The table lists density of states near the Fermi level and volume per atom for 13 crystals of three elements. We compute all values with LAK in VASP 6.6.1.

| crystal | structure | DOS within 0.2 eV of the Fermi level (states/eV per atom) | volume per atom (Å³) |
|---|---|---|---|
| Al2PbC2 | P-3m1 | 0.2 | 14.60 |
| LiAl2Pd | Heusler | 0.2 | 14.24 |
| Zn3FeC4 | Immm | 0.3 | 10.29 |
| TiMoC2 | R-3m | 0.3 | 10.42 |
| KBiO3 | cubic perovskite | 0.3 | 15.19 |
| TiTaSi4 | Amm2 | 0.4 | 14.67 |
| Nb2InC | P6_3/mmc | 0.4 | 16.40 |
| HfRhSi | P-62m | 0.5 | 16.00 |
| HfMo2C3 | P-3m1 | 0.5 | 11.19 |
| Ca2GaSb | Amm2 | 0.5 | 28.70 |
| Ni3Cu3Sn2 | Amm2 | 0.5 | 13.96 |
| NbCo2Pt | Heusler | 0.7 | 14.60 |
| V6GaSi | Pm-3 | 1.6 | 13.65 |

Ca2GaSb has the largest volume per atom in the table, at 28.70 Å³, and Zn3FeC4 the smallest, at 10.29 Å³. In this table the volume per atom and the density of states near the Fermi level show no clear relation.